### Volume per atom, density of states near the Fermi level and Drude plasma energy for a set of crystals that contain rhodium

The table lists the volume per atom, density of states near the Fermi level and Drude plasma energy of 10 crystals that contain rhodium, calculated with PBEsol in the unnamed plane-wave code. Of the quantities in the table, the mean atomic mass alone is fixed by the formula and is not a calculated result.

| crystal | structure | mean atomic mass (u) | volume per atom (Å³) | DOS within 0.2 eV of the Fermi level (states/eV per atom) | Drude plasma energy (eV) |
|---|---|---|---|---|---|
| Al2NiRh | Heusler | 53.89 | 12.569 | 0.6 | 6.48 |
| CuRh | P-3m1 | 83.23 | 12.661 | 1.1 | 6.19 |
| Cu3Rh | Cmmm | 73.39 | 12.015 | 0.7 | 5.92 |
| LaRh3B2 | P6/mmm | 78.21 | 13.357 | 0.5 | 5.21 |
| AlRh | CsCl type | 64.95 | 13.126 | 0.3 | 4.92 |
| Al3CoNiRh | P4mm | 50.25 | 12.083 | 0.4 | 4.60 |
| YRh2Si2 | I4/mmm | 70.18 | 15.971 | 0.4 | 4.28 |
| SrRh2 | cubic Laves | 97.81 | 18.448 | 1.1 | 4.18 |
| LuRh3B | Pm-3m | 98.90 | 13.996 | 0.7 | 3.80 |
| Hf2Al3Rh | R-3m | 90.14 | 16.438 | 0.8 | 3.79 |

Although the mean atomic mass of SrRh2, 97.81 u, is almost equal to that of LuRh3B, 98.90 u, their densities of states near the Fermi level differ clearly, at 1.1 states/eV per atom and 0.7 states/eV per atom. A higher mean atomic mass is, for most entries, accompanied by a higher density of states near the Fermi level. This does not apply to every pair. LuRh3B has a higher mean atomic mass than CuRh (98.90 u and 83.23 u) and nevertheless a lower density of states near the Fermi level (0.7 states/eV per atom and 1.1 states/eV per atom).